CP2K calculations with PBEsol gave the density, volume per atom and formation energy of the 6 crystals of space group Im-3 set out in the table.

```
crystal    density (g/cm³)  volume per atom (Å³)  formation energy (eV/atom)
CaCu4Sb12             6.74                 25.43                     -0.0141
CaOs4Sb12             8.93                 24.74                      0.0030
CaRu4Sb12             7.59                 24.52                     -0.1976
CaFe4Sb12             7.34                 22.94                     -0.0864
SrMn7O12              5.45                 10.12                     -1.9735
SrCu7O12              6.18                  9.74                     -0.7741
```

Where the volume per atom is larger, the formation energy is mostly higher as well, though not in every case. CaCu4Sb12 goes against this: its volume per atom is larger than that of CaOs4Sb12 (25.43 Å³ against 24.74 Å³), yet its formation energy is lower (-0.0141 eV/atom against 0.0030 eV/atom). Of the crystals listed, CaCu4Sb12 has the largest volume per atom, at 25.43 Å³, whilst SrCu7O12 has the smallest, at 9.74 Å³.